# Indium vacancies, computed defect formation energy, outward shift of the neighbours and maximum shift of a host atom

Calculations with PBEsol in Quantum ESPRESSO 7.5 gave defect formation energy, outward shift of the neighbours and maximum shift of a host atom for 8 indium vacancies. The results are listed below.

| crystal | crystal structure | defect | defect formation energy (eV) | mean outward shift of neighbours (Å) | max. shift of a host atom (Å) |
|---|---|---|---|---|---|
| Al2In2PN3 | Pm | In vacancy (next to 2 N and 2 P), −2.4% biaxial strain in the (001) plane, cell of 31 atoms | -1.17 | -0.29 | 0.674 |
| Ga2InN3 | P3m1 | In vacancy (site 2 of 2), cell of 35 atoms | 5.75 | 0.05 | 0.193 |
| Al3InN4 | P3m1 | In vacancy (site 2 of 2), cell of 47 atoms | 5.48 | 0.05 | 0.212 |
| Sc2Al2InN5 | R-3m | In vacancy, cell of 39 atoms | 4.26 | 0.08 | 0.096 |
| ScIn3N4 | P4/mmm | In vacancy (site 2 of 2), −3% biaxial strain in the (001) plane, cell of 31 atoms | 3.65 | 0.12 | 0.153 |
| YScIn2N4 | Pmmm | In vacancy, cell of 31 atoms | 4.03 | 0.15 | 0.180 |
| LiTi2InO6 | R3 | In vacancy, cell of 39 atoms | 8.70 | 0.15 | 0.406 |
| MgIn2S4 | spinel | In vacancy, cell of 27 atoms | 4.42 | 0.17 | 0.898 |

Sorting by maximum shift of a host atom gives no clear order in the defect formation energy. The maximum shift of a host atom is largest for the In vacancy in MgIn2S4 (0.898 Å) and smallest for the In vacancy in Sc2Al2InN5 (0.096 Å). The defects carry no charge. Their energies assume atoms are exchanged with the pure elements.